The distance to the site's neighbours and change in volume per atom of point defects in crystals that contain titanium

The table below collects the distance to the site's neighbours and change in volume per atom of 8 point defects in crystals that contain titanium, all of them calculated with PET-OMAD-S in UPET 0.3.1.

```
crystal	crystal structure	defect	mean distance to neighbours (Å)	change in volume (%)
Ti3Au	Pm-3n	4.17% Hf	2.97	1.0
Ti3TaSi4	Pmmm	Zr-doped, cell of 32 atoms	2.83	1.4
Zr2TiPdSi4	Pm	6.25% Ge	2.82	0.5
TiTaSi2	P-6m2	Ga-doped, cell of 36 atoms	2.80	0.4
Ti3MoSi4	Pm	12.5% Sn	2.71	4.5
TiSi	Pnma	25% Ge	2.59	1.8
Ti4C3N	Pm-3m	Cl-doped, cell of 32 atoms	2.34	3.4
Ti2CN	P-3m1	25% Hf	2.22	6.2
```

The largest change in volume per atom in the table belongs to Ti2CN with 25% Hf and the smallest to Ga-doped TiTaSi2, the two values being 6.2 % and 0.4 %. The distance to the site's neighbours broadly moves against the change in volume per atom, so that crystals whose change in volume per atom is larger tend to have a distance to the site's neighbours that is smaller.

Compare Ti3Au with 4.17% Hf and Ga-doped TiTaSi2. Although the change in volume per atom of Ti3Au with 4.17% Hf is larger (1.0 % against 0.4 %), its distance to the site's neighbours (2.97 Å) is larger than the 2.80 Å of Ga-doped TiTaSi2. A mean change in volume per atom of 1.7 % is found for the 5 crystals that contain silicon, and of 3.5 % for the rest.